The following table reports calculated density of states near the Fermi level and mean nearest-neighbour distance for 13 single layers that contain sulfur. The calculations were made with r2SCAN+D3(BJ), and VASP 6.6.1 was used throughout.

| crystal | DOS within 0.2 eV of the Fermi level (states/eV per atom) | mean nearest-neighbour distance (Å) |
|---|---|---|
| VS2 | 0.8 | 2.34 |
| ReW2S6 | 0.5 | 2.39 |
| Nb2PdS6 | 0.2 | 2.40 |
| NbWS4 | 0.4 | 2.42 |
| NbW3SeS7 | 0.3 | 2.42 |
| TiTaSnS6 | 0.2 | 2.43 |
| Nb2PdSe3S3 | 0.2 | 2.44 |
| VSnSe2S2 | 0.3 | 2.47 |
| ZrHfTaS6 | 0.3 | 2.50 |
| NbWTe2S2 | 0.6 | 2.53 |
| HfTaSe2S2 | 0.4 | 2.53 |
| HfTaTe2S2 | 0.5 | 2.60 |
| SnTeS | 0.3 | 2.73 |

At the upper end of the range in mean nearest-neighbour distance stands SnTeS, with 2.73 Å. At the lower end stands VS2, with 2.34 Å. Comparison of the mean nearest-neighbour distance with the density of states near the Fermi level reveals no consistent tendency in either direction. A similar mean nearest-neighbour distance, 2.39 Å for ReW2S6 and 2.40 Å for Nb2PdS6, is accompanied here by a distinct difference in density of states near the Fermi level, 0.5 states/eV per atom as compared with 0.2 states/eV per atom.